In this exercise we work with 8 crystals that contain zinc, whose density of states near the Fermi level and Fermi velocity were computed at the revPBE level in SIESTA 5.4.2. All geometries come from an earlier relaxation with PBE. Unlike the other columns, the mean atomic mass comes from the chemical formula, not from the calculations.

| crystal | DOS within 0.2 eV of the Fermi level (states/eV per atom) | mean atomic mass (u) | mean Fermi velocity (×10⁵ m/s) |
|---|---|---|---|
| YNbZnPd (Pm) | 1.00 | 88.40 | 1.8 |
| YNbZnNi (Pm) | 1.03 | 76.47 | 1.9 |
| YNbZnPt (Pm) | 0.90 | 110.57 | 2.5 |
| YNbZnCo (Amm2) | 0.79 | 76.53 | 2.7 |
| ZnCdFeNi (Pmm2) | 0.61 | 73.08 | 3.5 |
| ZnGeSbP (Pmm2) | 0.17 | 72.69 | 3.7 |
| Zn2TeSe (P-6m2) | 0.19 | 84.33 | 4.8 |
| LiZn (Fd-3m) | 0.31 | 36.16 | 10.1 |

As a rule, though not without exceptions, a higher density of states near the Fermi level goes with a lower Fermi velocity in this table. Against the tendency, LiZn combines a higher density of states near the Fermi level than ZnGeSbP (0.31 states/eV per atom against 0.17 states/eV per atom) with a Fermi velocity that is higher (10.1 ×10⁵ m/s against 3.7 ×10⁵ m/s). Consider the series YNbZnNi 1.9 ×10⁵ m/s, YNbZnPd 1.8 ×10⁵ m/s, YNbZnPt 2.5 ×10⁵ m/s. One element moves down its group at each step, yet the Fermi velocity does not change in one direction throughout.